Point defects in crystals that contain oxygen: maximum atomic spin moment and gap between filled and empty levels

The following table contains calculated values: the maximum atomic spin moment and gap between filled and empty levels of 13 point defects in crystals that contain oxygen, obtained with PBE0 in VASP 6.6.1. Before the present calculations, all structures were relaxed with PBE.

```json
[
  {"crystal": "ZrO2", "crystal structure": "P4_2/nmc", "defect": "Sc-doped, cell of 24 atoms", "max. spin moment of an atom (μB)": 0.083, "gap between filled and empty levels (eV)": 0.0},
  {"crystal": "NaNbO3", "crystal structure": "R3c", "defect": "Hf-doped, cell of 30 atoms", "max. spin moment of an atom (μB)": 0.169, "gap between filled and empty levels (eV)": 0.6},
  {"crystal": "ScTaPb2O6", "crystal structure": "Amm2", "defect": "Al-doped, cell of 30 atoms", "max. spin moment of an atom (μB)": 0.240, "gap between filled and empty levels (eV)": 2.5},
  {"crystal": "AlInCdO4", "crystal structure": "R3m", "defect": "Ag-doped, cell of 28 atoms", "max. spin moment of an atom (μB)": 0.283, "gap between filled and empty levels (eV)": 0.0},
  {"crystal": "MgSn2PbO6", "crystal structure": "R3", "defect": "N-doped, cell of 30 atoms", "max. spin moment of an atom (μB)": 0.337, "gap between filled and empty levels (eV)": 1.9},
  {"crystal": "MgO", "crystal structure": "rock salt", "defect": "As-doped, cell of 54 atoms", "max. spin moment of an atom (μB)": 0.361, "gap between filled and empty levels (eV)": 0.0},
  {"crystal": "LiInSnO4", "crystal structure": "Pmc2_1", "defect": "In vacancy, cell of 27 atoms", "max. spin moment of an atom (μB)": 0.505, "gap between filled and empty levels (eV)": 0.0},
  {"crystal": "LaHO", "crystal structure": "P4/nmm", "defect": "12.5% N", "max. spin moment of an atom (μB)": 0.532, "gap between filled and empty levels (eV)": 2.0},
  {"crystal": "In2O3", "crystal structure": "R-3c", "defect": "In vacancy, cell of 29 atoms", "max. spin moment of an atom (μB)": 0.567, "gap between filled and empty levels (eV)": 0.0},
  {"crystal": "Sr2CaO3", "crystal structure": "P-3m1", "defect": "8.33% N, −2.4% biaxial strain in the (0001) plane", "max. spin moment of an atom (μB)": 0.602, "gap between filled and empty levels (eV)": 0.0},
  {"crystal": "ScZnInO4", "crystal structure": "Imma", "defect": "Mn-doped, cell of 28 atoms", "max. spin moment of an atom (μB)": 3.801, "gap between filled and empty levels (eV)": 2.8},
  {"crystal": "BaZrO3", "crystal structure": "cubic perovskite", "defect": "25% Fe", "max. spin moment of an atom (μB)": 3.893, "gap between filled and empty levels (eV)": 0.0},
  {"crystal": "BiFeO3", "crystal structure": "R3c", "defect": "F interstitial, cell of 31 atoms", "max. spin moment of an atom (μB)": 4.156, "gap between filled and empty levels (eV)": 1.9}
]
```

No clear connection between the gap between filled and empty levels and the maximum atomic spin moment can be seen among these crystals.